Fermi velocity and density of states near the Fermi level for a set of crystals of space group R3m

Here we collect calculated Fermi velocity and density of states near the Fermi level for 11 crystals of space group R3m. The calculations used WC and were run in FLEUR MaX-R8.1. All structures used here were first relaxed with PBEsol. Unlike the other columns, the mean atomic mass follows from the chemical formula and needs no calculation.

```
crystal,mean Fermi velocity (×10⁵ m/s),mean atomic mass (u),DOS within 0.2 eV of the Fermi level (states/eV per atom)
WMoSi,3.844,102.6,1.05
TiWC,2.683,81.2,0.69
WMoGe,3.432,117.5,0.58
NiAgPI,3.371,81.1,0.54
YBiTeSe,4.540,126.1,0.52
Hf2GeSn,4.331,137.1,0.50
WMoC,5.844,97.3,0.49
MoSiC2,3.118,37.0,0.39
HfTiN2,4.803,63.6,0.38
ZrTaCN,7.610,74.5,0.30
HgPbTeS,4.954,141.9,0.25
```

- The density of states near the Fermi level and the Fermi velocity tend to move in opposite directions here: a higher density of states near the Fermi level usually comes with a lower Fermi velocity.
- Compare WMoSi with MoSiC2. Although WMoSi has the higher density of states near the Fermi level (1.05 states/eV per atom versus 0.39 states/eV per atom), its Fermi velocity of 3.844 ×10⁵ m/s is higher than the 3.118 ×10⁵ m/s of MoSiC2.
- For WMoC 5.844 ×10⁵ m/s, WMoSi 3.844 ×10⁵ m/s, WMoGe 3.432 ×10⁵ m/s, where one element moves down its group and the rest is unchanged, the Fermi velocity decreases with each step.